**Point defects in crystals that contain titanium: change in volume per atom and distance to the site's neighbours**

For 8 point defects in crystals that contain titanium we calculated the change in volume per atom and distance to the site's neighbours with r2SCAN in the unnamed code, and the table collects those values.

| crystal | crystal structure | defect | change in volume (%) | mean distance to neighbours (Å) |
|---|---|---|---|---|
| TiRu | CsCl type | Co-doped, cell of 32 atoms | -0.690 | 2.6406 |
| MgTiNi2Sb2 | I-42d | 12.5% Te | 0.270 | 2.8394 |
| TiPt3 | Cu3Au type | Sc-doped, cell of 32 atoms | 0.523 | 2.8121 |
| Ti2Pt2SiGe | P-4m2 | 12.5% Ta, −0.75% biaxial strain in the (001) plane | 0.589 | 2.5341 |
| TiNb2Mo3 | P4/mmm | Hf-doped, cell of 24 atoms | 0.664 | 2.8128 |
| TiWSiGe | Pmm2 | Ta-doped, cell of 32 atoms | 0.671 | 2.8381 |
| BaTiO3 | P4mm | Sc-doped, cell of 40 atoms | 1.250 | 2.1134 |
| TiSi2 | Fddd | 12.5% Mg | 1.863 | 2.7820 |

Among these crystals, TiSi2 with 12.5% Mg has the largest change in volume per atom, 1.863 %, while Co-doped TiRu has the smallest, -0.690 %. Knowing the distance to the site's neighbours of a crystal in this table doesn't really tell you much about its change in volume per atom. Take the 3 crystals that contain silicon. Their mean change in volume per atom is 1.041 %. For the remaining crystals it's 0.403 %.